The values in the table below are the Debye temperatures of 16 crystals that contain nitrogen, calculated with PET-MAD-S 1.6 using UPET 0.3.1. The mean atomic mass is listed only for reference, since it follows from the formula rather than from the calculations.

```json
[
  {"crystal": "Al5GaN6 (Amm2)", "mean atomic mass (u)": 24.06, "elastic Debye temperature (K)": 844.42},
  {"crystal": "Al5GaN6 (P31m)", "mean atomic mass (u)": 24.06, "elastic Debye temperature (K)": 860.23},
  {"crystal": "Al2PN (P3m1)", "mean atomic mass (u)": 24.74, "elastic Debye temperature (K)": 664.85},
  {"crystal": "YSc4AlN6 (P2/m)", "mean atomic mass (u)": 31.65, "elastic Debye temperature (K)": 816.25},
  {"crystal": "YScAlN3 (P3m1)", "mean atomic mass (u)": 33.81, "elastic Debye temperature (K)": 726.13},
  {"crystal": "ScV2N2Cl (P-6m2)", "mean atomic mass (u)": 35.05, "elastic Debye temperature (K)": 631.73},
  {"crystal": "ZrV5CN5 (P3m1)", "mean atomic mass (u)": 35.66, "elastic Debye temperature (K)": 829.80},
  {"crystal": "YSc3InN5 (Cm)", "mean atomic mass (u)": 40.86, "elastic Debye temperature (K)": 678.52},
  {"crystal": "Sc2TaNbN4 (P-6m2)", "mean atomic mass (u)": 52.47, "elastic Debye temperature (K)": 713.75},
  {"crystal": "ZrNbN2 (Fd-3m)", "mean atomic mass (u)": 53.04, "elastic Debye temperature (K)": 538.34},
  {"crystal": "Zr3NbMo2N6 (Cm)", "mean atomic mass (u)": 53.54, "elastic Debye temperature (K)": 646.72},
  {"crystal": "TaNbVCN2 (Amm2)", "mean atomic mass (u)": 60.80, "elastic Debye temperature (K)": 596.67},
  {"crystal": "ZrIn3N4 (Pm-3m)", "mean atomic mass (u)": 61.46, "elastic Debye temperature (K)": 518.37},
  {"crystal": "GaIn6As5N2 (R3m)", "mean atomic mass (u)": 82.95, "elastic Debye temperature (K)": 260.98},
  {"crystal": "ZrHf3SiCN2 (Pm)", "mean atomic mass (u)": 86.85, "elastic Debye temperature (K)": 455.20},
  {"crystal": "ZrHf4N5 (I4/mmm)", "mean atomic mass (u)": 87.52, "elastic Debye temperature (K)": 474.76}
]
```

Of all the crystals in the table, Al5GaN6 (P31m) has the highest Debye temperature, at 860.23 K, while GaIn6As5N2 has the lowest, at 260.98 K. The Debye temperature and the mean atomic mass broadly run against each other here, so that a higher Debye temperature usually comes with a lower mean atomic mass. An example that does not follow the pattern is ZrV5CN5, whose Debye temperature of 829.80 K exceeds the 664.85 K of Al2PN, while the mean atomic mass of ZrV5CN5 (35.66 u) is higher than that of Al2PN (24.74 u). Among the crystals that contain aluminium, of which there are 5, the mean Debye temperature comes to 782.38 K. The other crystals have a mean of 576.80 K.